Here are the density and formation energy I got for 8 crystals of space group Ama2. All values were calculated in VASP with PBEsol.

```
crystal,density (g/cm³),formation energy (eV/atom)
MgAg2GeS4,4.201,-0.5327
MgGa2SiAs4,4.400,-0.2428
SiSn,4.533,0.1679
CdAg2SnS4,5.013,-0.3424
Ga2SnO4,5.166,-1.7372
CdAg2SiSe4,5.576,-0.3154
In2PbO4,6.516,-1.3384
Cu2HgSnTe4,6.736,-0.1040
```

Plotting the formation energy against the density for these crystals gave no clear pattern.